Calculations with PET-OMat-S, carried out in UPET, provide the Debye temperature, elastic constant C12 and formation energy of the 9 crystals that contain nitrogen listed below.

| crystal | structure | elastic Debye temperature (K) | C12 (GPa) | formation energy (eV/atom) |
|---|---|---|---|---|
| Al2In4P3N3 | P3m1 | 317 | 63 | -0.156 |
| YSc2N3 | P-3m1 | 740 | 93 | -1.863 |
| ZrCrN2 | P-3m1 | 643 | 101 | -0.894 |
| YSc3AlN5 | R3m | 760 | 119 | -1.695 |
| Zr2Ti2VN5 | R3m | 709 | 151 | -1.591 |
| Zr2RuN3 | P-3m1 | 611 | 151 | -1.095 |
| Nb3CN2 | P-6m2 | 716 | 167 | -0.870 |
| NbCrN2 | P3m1 | 374 | 167 | -0.616 |
| NbMoN | P4/nmm | 568 | 230 | -0.712 |

The highest formation energy in the table belongs to Al2In4P3N3 (-0.156 eV/atom). The lowest belongs to YSc2N3 (-1.863 eV/atom). In general, crystals with a higher formation energy have a lower Debye temperature, although the relation is not strict. This does not hold for Nb3CN2 and Zr2RuN3. The formation energy is -0.870 eV/atom for Nb3CN2 and -1.095 eV/atom for Zr2RuN3, whereas the Debye temperature is 716 K for Nb3CN2 and 611 K for Zr2RuN3, so that the Debye temperature of Nb3CN2 is higher. A mean formation energy of -0.733 eV/atom is obtained for the 3 crystals that contain niobium, against -1.216 eV/atom for all others.